**Density, mean nearest-neighbour distance and density of states near the Fermi level across crystals of two elements**

For 17 crystals of two elements, the table gives the density, mean nearest-neighbour distance and density of states near the Fermi level as calculated with PBE in VASP. Mean atomic masses come from the formulas, not from the calculations.

| crystal | structure | density (g/cm³) | mean nearest-neighbour distance (Å) | mean atomic mass (u) | DOS within 0.2 eV of the Fermi level (states/eV per atom) |
|---|---|---|---|---|---|
| HfPb | CsCl type | 13.5 | 3.1341 | 193 | 1.292 |
| Bi4Sb | I4/mmm | 10.3 | 3.3564 | 192 | 0.654 |
| Pd2Pt3 | R-3m | 17.2 | 2.7881 | 160 | 1.905 |
| Sn5Bi3 | R3m | 8.0 | 3.1618 | 153 | 0.516 |
| TlSe | zinc blende | 6.1 | 2.9206 | 142 | 0.681 |
| Ag2Hg | P6_3/mmc | 11.7 | 2.8333 | 139 | 0.311 |
| BaRh2 | cubic Laves | 9.2 | 2.9573 | 114 | 1.322 |
| Zn2Au | antifluorite | 9.5 | 2.6470 | 109 | 0.376 |
| Sn4P3 | R-3m | 5.6 | 2.7331 | 81 | 0.317 |
| Mo3Si | Fm-3m | 8.8 | 2.6856 | 79 | 0.733 |
| AlAg | CsCl type | 6.6 | 2.8028 | 67 | 0.443 |
| TaAl3 | I4/mmm | 6.8 | 2.7284 | 65 | 0.164 |
| FeGe | P6_3/mmc | 6.0 | 2.3551 | 64 | 1.056 |
| Fe7Co | P2/m | 8.1 | 2.4554 | 56 | 0.792 |
| YO | rock salt | 6.2 | 2.4106 | 52 | 0.407 |
| YSi2 | P6/mmm | 4.2 | 2.6087 | 48 | 0.615 |
| RuB4 | Pnnm | 5.8 | 1.8034 | 29 | 0.242 |

Crystals with a higher mean atomic mass mostly have a larger mean nearest-neighbour distance as well. Pd2Pt3 goes against this: its mean atomic mass is higher than that of BaRh2 (160 u against 114 u), yet its mean nearest-neighbour distance is smaller (2.7881 Å against 2.9573 Å). The mean nearest-neighbour distance ranges from 1.8034 Å for RuB4 to 3.3564 Å for Bi4Sb.